## Minimum direct gap, density and effective electron mass of crystals of space group P3m1

Using VASP with SCAN, the minimum direct gap, density and effective electron mass were calculated for 14 crystals of space group P3m1. The table shows the results.

```
crystal   minimum direct gap (eV)  density (g/cm³)  electron mass (mₑ)
LuYO3                        4.81            7.941                0.80
LaYO3                        4.87            6.151                1.00
LaScO3                       4.18            5.579                1.03
InAlSb2                      0.55            5.010                0.05
AlInAs2                      0.92            4.772                0.07
YAlO3                        3.78            4.517                0.41
SrAlSnH                      1.40            4.348                0.27
Ga2BP3                       1.22            3.902                0.38
AlGaInP3                     1.45            3.837                0.14
AlInP2                       2.03            3.707                0.36
Mg4Te3Se                     2.58            3.673                0.23
Mg2PI                        2.88            3.418                0.35
AlB2PN2                      1.76            3.130                0.39
Mg2PBr                       2.51            2.908                0.24
```

In most cases, a crystal with a larger minimum direct gap also has a larger effective electron mass. Against this tendency, Mg4Te3Se has a larger minimum direct gap than Ga2BP3 (2.58 eV against 1.22 eV) and still a smaller effective electron mass (0.23 mₑ against 0.38 mₑ). At the top of the range of minimum direct gap is LaYO3 with 4.87 eV. At the bottom is InAlSb2 with 0.55 eV. For the 4 crystals that contain oxygen, the minimum direct gap averages 4.41 eV. The other crystals average 1.73 eV.